## Results for maximum atomic spin moments of crystals that contain germanium

The table lists the maximum atomic spin moments of 13 crystals that contain germanium, as calculated with RPBE in VASP. The crystal structures had been relaxed with PBEsol before these calculations were made. The mean atomic mass is included for reference and follows from the formula rather than from the calculations.

```
crystal             max. spin moment of an atom (μB)  mean atomic mass (u)
Nb3Co3SiGe2 (P-6)                                0.2                 69.87
Hf3Co3SiGe2 (P-6)                                0.2                 98.40
Zr3Co3SiGe2 (P-6)                                0.2                 69.31
Co8Si3Ge (Pm)                                    0.4                 52.36
V5Ni4Pt4Ge3 (Pm)                                 1.0                 92.98
V2Pd3PtGe2 (Pm)                                  1.4                 95.19
GeNi2O4 (spinel)                                 1.5                 36.29
TiNi4GeO8 (F-43m)                                1.5                 34.52
MnCoGe2 (P6/mmm)                                 1.9                 64.78
MnIrGe2 (P6/mmm)                                 1.9                 98.10
Mn3Co2IrGe6 (Cmmm)                               2.0                 75.89
V2Ge2Te5 (P-3m1)                                 2.1                 98.35
MnRh2Ge (Heusler)                                3.7                 83.35
```

In this set, the mean atomic mass and the maximum atomic spin moment appear to be unrelated. A clear difference in maximum atomic spin moment is found between Hf3Co3SiGe2 (0.2 μB) and MnIrGe2 (1.9 μB), despite a nearly identical mean atomic mass of 98.40 u and 98.10 u. The mean maximum atomic spin moment is 0.2 μB for the 4 crystals that contain silicon and 1.9 μB for all others.